**Calculated values: mean nearest-neighbour distance, band gap, surface energy and electron affinity of films with (11-20) faces that contain sulfur**

The table lists the mean nearest-neighbour distance, band gap, surface energy and electron affinity of 6 films with (11-20) faces that contain sulfur, calculated with WC in SIESTA.

```
crystal	crystal structure	film	mean nearest-neighbour distance (Å)	band gap (eV)	surface energy (J/m²)	electron affinity (eV)
Zn2TeS(11-20)	R3m	4.0 Å	2.36	2.93	0.3	2.89
Mg2Zn2SeS3(11-20)	P3m1	7.9 Å	2.36	2.86	0.6	3.26
CdZnS2(11-20)	R3m	4.0 Å	2.32	2.69	0.4	3.33
SnPbTeS(11-20)	R3m	8.6 Å	2.78	0.86	0.4	3.70
SnPbSeS(11-20)	R3m	6.3 Å	2.68	0.32	0.6	3.94
Ge4SnTe4S(11-20)	R3m	6.3 Å	2.66	0.54	0.5	4.25
```

Where the band gap is larger, the electron affinity is usually smaller. Ge4SnTe4S(11-20) has a larger band gap than SnPbSeS(11-20) (0.54 eV against 0.32 eV), yet its electron affinity is larger, at 4.25 eV against 3.94 eV. The mean band gap is 2.83 eV for the 3 crystals that contain zinc and 0.57 eV for all other crystals in the table. The band gap ranges from 0.32 eV for SnPbSeS(11-20) to 2.93 eV for Zn2TeS(11-20).